# Tabulated mean nearest-neighbour distance and band gap of crystals of space group Pc

The following table contains calculated values of the mean nearest-neighbour distance and band gap for 8 crystals of space group Pc. The calculations were performed in VASP 6.6.1 with r2SCAN.

\begin{tabular}{lrr}
\hline
crystal & mean nearest-neighbour distance (Å) & band gap (eV) \\
\hline
HfWO4 & 2.05 & 0.00 \\
Nb2AsP & 2.57 & 0.00 \\
GaIn3N4 & 2.05 & 0.39 \\
TaNbAsP & 2.56 & 0.00 \\
YTaSiGe & 2.61 & 0.00 \\
Ti2SiGe3 & 2.58 & 0.00 \\
Zn2SiGeN4 & 1.83 & 3.17 \\
AlGaIn2As2N2 & 2.12 & 0.00 \\
\hline
\end{tabular}

The mean nearest-neighbour distance ranges from 1.83 Å for Zn2SiGeN4 to 2.61 Å for YTaSiGe. The mean nearest-neighbour distance tends to decrease as the band gap increases. Crystals whose band gap is larger mostly show a smaller mean nearest-neighbour distance.